## Crystals of space group P4/mmm that contain bromine, calculated transverse speed of sound, density, maximum zone-centre phonon frequency without LO shift and bulk modulus

The table lists transverse speed of sound, density, maximum zone-centre phonon frequency without LO shift and bulk modulus for 6 crystals of space group P4/mmm that contain bromine, calculated with MACE-MPA-0 in MACE.

```
crystal	transverse speed of sound (km/s)	density (g/cm³)	max. phonon at Γ, no LO shift (cm⁻¹)	bulk modulus (GPa)
Li6BrClO2	4.0	2.5	532.95	57
CaMnPBr	2.9	3.6	296.97	47
Sc2PBr3	2.9	3.9	210.44	52
InSb2BrO4	2.3	6.5	540.36	70
CsGeI2Br	1.6	4.3	62.99	20
CsSnI2Br	1.4	4.2	51.09	18
```

- InSb2BrO4 has the highest bulk modulus at 70 GPa. CsSnI2Br has the lowest bulk modulus at 18 GPa.
- A higher maximum zone-centre phonon frequency without LO shift generally goes with a higher bulk modulus here, though not in every case.
- One exception: the maximum zone-centre phonon frequency without LO shift of CaMnPBr is higher than that of Sc2PBr3, 296.97 cm⁻¹ against 210.44 cm⁻¹, yet its bulk modulus, 47 GPa, is lower than 52 GPa.